**Overview of band gap and formation energy in crystals that contain sodium**

The table below lists the band gap and formation energy of 15 crystals that contain sodium, all calculated with PBEsol in SIESTA 5.4.2.

```
crystal              band gap (eV)  formation energy (eV/atom)
Na2PdAs2 (Cmcm)              0.000                     -0.4122
NaGa2CdPd (P4/nmm)           0.000                     -0.2239
NaLaTi2O6 (P4/mmm)           1.911                     -3.3346
NaLiTa2O6 (R32)              2.901                     -2.8971
Na3LiNb4N8 (R-3m)            0.977                     -1.1404
NaH2N (I-4)                  1.935                     -0.5105
Na4LiF5 (I4/mmm)             6.183                     -2.8623
Cs2NaYCl6 (Fm-3m)            4.957                     -2.3963
NaTlTe2 (I-4m2)              0.000                     -0.3205
NaAlSi (P4/nmm)              0.000                     -0.1074
NaLi3H4 (Pm-3m)              3.271                     -0.3980
Na4Zn4Sb2AsP (I4mm)          0.227                     -0.3253
Na6S2ClO8F (Fm-3m)           4.844                     -2.0022
Na4SrCS (P-6m2)              0.000                      0.0240
NaYTeSe (R3m)                1.144                     -1.5728
```

There is a general tendency here: where the formation energy is higher, the band gap is usually smaller. This does not hold for NaLi3H4 and NaYTeSe. The formation energy of NaLi3H4 is higher (-0.3980 eV/atom against -1.5728 eV/atom), but its band gap of 3.271 eV is larger than the 1.144 eV of NaYTeSe. The same happens with Na6S2ClO8F and NaLaTi2O6: Na6S2ClO8F has the higher formation energy (-2.0022 eV/atom vs -3.3346 eV/atom), while its band gap (4.844 eV) is larger than that of NaLaTi2O6 (1.911 eV). The 3 crystals that contain oxygen have a mean formation energy of -2.7446 eV/atom, compared with -0.8538 eV/atom for the rest.